For 10 zinc-doped crystals, the table gives the substitution energy and distance to the site's neighbours as calculated with PET-OMAD-S using UPET.

```
crystal,crystal structure,defect,substitution energy (eV),mean distance to neighbours (Å)
Al2Ni,CdI2 type,"Zn-doped, cell of 27 atoms",0.325,2.5321
Al3Ni,Pmmm,"Zn-doped, cell of 32 atoms",-0.141,2.7060
Mg2Cd,Cmcm,"Zn-doped, cell of 36 atoms",0.308,3.0521
Al2In4PN5,Cm,"Zn-doped, cell of 24 atoms",2.227,2.0787
LiBC,P6_3/mmc,"Zn-doped, cell of 54 atoms",4.813,1.8462
Co3NiSi8,Pm-3m,"Zn-doped, cell of 24 atoms",1.077,2.3771
Sc4Al2GaInN8,P2/m,"Zn-doped, cell of 32 atoms",3.061,2.2421
BaGa2,P4/nmm,"Zn-doped, cell of 24 atoms",0.511,2.6823
AlP,zinc blende,"Zn-doped, cell of 32 atoms",1.260,2.3531
Cu3Sn,P6_3/mmc,"Zn-doped, cell of 24 atoms",-0.142,2.6236
```

Zn-doped Mg2Cd has the largest distance to the site's neighbours in the table (3.0521 Å). The smallest belongs to Zn-doped LiBC (1.8462 Å). In most cases, a crystal with a larger distance to the site's neighbours has a lower substitution energy. Compared with Zn-doped Cu3Sn, Zn-doped Mg2Cd has the larger distance to the site's neighbours (3.0521 Å against 2.6236 Å) and still the higher substitution energy (0.308 eV against -0.142 eV). Each defect is neutral, and its energy is for atoms exchanged with the pure elements.